### Bulk modulus, Young's modulus and lattice parameter a of crystals of space group F-43m that contain oxygen

The table below lists the bulk modulus, Young's modulus and lattice parameter a of 10 crystals of space group F-43m that contain oxygen, which I calculated with MACE-MPA-0 in MACE. Mean atomic mass is fixed by the formula, so it is not a result of these calculations.

| crystal | bulk modulus (GPa) | mean atomic mass (u) | Young's modulus (GPa) | a (Å) |
|---|---|---|---|---|
| MgMnRh4O8 | 165.29 | 44.2 | 101 | 8.697 |
| CoCuIr4O8 | 146.00 | 72.8 | 12 | 8.692 |
| NaLiTi4O8 | 130.50 | 25.0 | 121 | 8.593 |
| Ga4CdCuO8 | 146.47 | 41.6 | 134 | 8.605 |
| BaSrZrRuO6 | 161.76 | 51.3 | 198 | 8.233 |
| KLiTi4O8 | 129.16 | 26.1 | 73 | 8.787 |
| InCuIr4O8 | 133.26 | 76.8 | 36 | 8.851 |
| BaSrZnTeO6 | 108.23 | 51.4 | 132 | 8.186 |
| BaSrTiPbO6 | 134.76 | 57.6 | 171 | 8.292 |
| KBaNbPbO6 | 126.26 | 57.3 | 184 | 8.430 |

No crystal in the table exceeds InCuIr4O8 in lattice parameter a (8.851 Å), and none falls below BaSrZnTeO6 (8.186 Å). Crystals with a higher Young's modulus tend to have a smaller lattice parameter a, though not in every case. I find that KBaNbPbO6 and BaSrZnTeO6 break the tendency. KBaNbPbO6 has the higher Young's modulus (184 GPa to 132 GPa), while its lattice parameter a, 8.430 Å, is larger than that of BaSrZnTeO6, 8.186 Å. The same happens with KLiTi4O8 and CoCuIr4O8. Although KLiTi4O8 has the higher Young's modulus (73 GPa versus 12 GPa), its lattice parameter a is larger: 8.787 Å against 8.692 Å for CoCuIr4O8.